Using MACE 0.3.16 with MACE-MPA-0, we obtained the volume per atom and longitudinal speed of sound of 8 crystals of space group Fmm2, listed in the table below.

```
crystal     volume per atom (Å³)  longitudinal speed of sound (km/s)
WMo3N4                       9.9                                8.00
Mo3Si4Ge2                   14.1                                7.71
Fe3NiB2                      9.0                                7.18
TaNb7P8                     15.5                                6.95
Zr3MoSi2                    17.8                                6.02
W3SiGe5                     15.1                                5.60
Na4Mg2SeS3                  26.5                                4.82
Ag2Hg4Pd3                   18.7                                2.88
```

At the top of the volume per atom range stands Na4Mg2SeS3 with 26.5 Å³. At the bottom stands Fe3NiB2 with 9.0 Å³. Crystals with a larger volume per atom mostly have a lower longitudinal speed of sound. An exception appears between WMo3N4 (volume per atom 9.9 Å³, longitudinal speed of sound 8.00 km/s) and Fe3NiB2 (volume per atom 9.0 Å³, longitudinal speed of sound 7.18 km/s). The volume per atom is larger for WMo3N4, but its longitudinal speed of sound is higher.